**Table of Poisson's ratio and density of states near the Fermi level for elemental crystals**

The table below gives the Poisson's ratio and density of states near the Fermi level of 8 elemental crystals, calculated with revTPSS in VASP 6.6.1.

| crystal | structure | Poisson's ratio | DOS within 0.2 eV of the Fermi level (states/eV per atom) |
|---|---|---|---|
| Pt | fcc | 0.3987 | 1.76 |
| Pd | fcc | 0.3783 | 2.08 |
| Ti | fcc | 0.3383 | 1.62 |
| Cu | fcc | 0.3333 | 0.29 |
| Fe | bcc | 0.3092 | 0.91 |
| Sn | diamond | 0.2940 | 0.06 |
| Mo | bcc | 0.2932 | 0.60 |
| W | bcc | 0.2868 | 0.43 |

- At 2.08 states/eV per atom, the density of states near the Fermi level of Pd is the highest in the table. That of Sn, at 0.06 states/eV per atom, is the lowest.
- The density of states near the Fermi level and the Poisson's ratio tend to rise together: crystals with a higher density of states near the Fermi level mostly show a higher Poisson's ratio.
- An exception can be seen in Mo, whose density of states near the Fermi level (0.60 states/eV per atom) is higher than that of Cu (0.29 states/eV per atom), while its Poisson's ratio (0.2932) is lower than that of Cu (0.3333).
- Averaged over the 4 crystals that have the fcc structure, the density of states near the Fermi level is 1.44 states/eV per atom. For the remaining crystals it is 0.50 states/eV per atom.